Using the unnamed code and PBEsol, we calculated the minimum direct gap, volume per atom and transverse speed of sound of 8 crystals that contain tin, and the table that follows lists them for each crystal.

| crystal | minimum direct gap (eV) | volume per atom (Å³) | transverse speed of sound (km/s) |
|---|---|---|---|
| Cs2SnCl6 (Fm-3m) | 2.597 | 30.88 | 1.3 |
| CdSnSe2 (R3m) | 0.721 | 28.45 | 1.5 |
| SnO2 (I-42d) | 2.360 | 22.08 | 1.2 |
| Sn9Pb3O16 (C222) | 0.400 | 17.43 | 1.5 |
| Na2SnO2 (P2_12_12_1) | 2.367 | 16.35 | 2.4 |
| Ca2SnO4 (P2_1/c) | 2.622 | 15.07 | 2.3 |
| SnO2 (Pbca) | 1.214 | 12.73 | 3.3 |
| GeSnO4 (P-42_1m) | 0.980 | 10.76 | 4.0 |

There is a general tendency in the table for the transverse speed of sound to decrease as the volume per atom increases. You can see an exception in Cs2SnCl6 and SnO2 (I-42d): Cs2SnCl6 has the larger volume per atom of the two, 30.88 Å³ compared with 22.08 Å³, and still its transverse speed of sound (1.3 km/s) is higher than that of SnO2 (I-42d) (1.2 km/s). Of all the crystals here, GeSnO4 has the highest transverse speed of sound (4.0 km/s), while SnO2 (I-42d) has the lowest (1.2 km/s).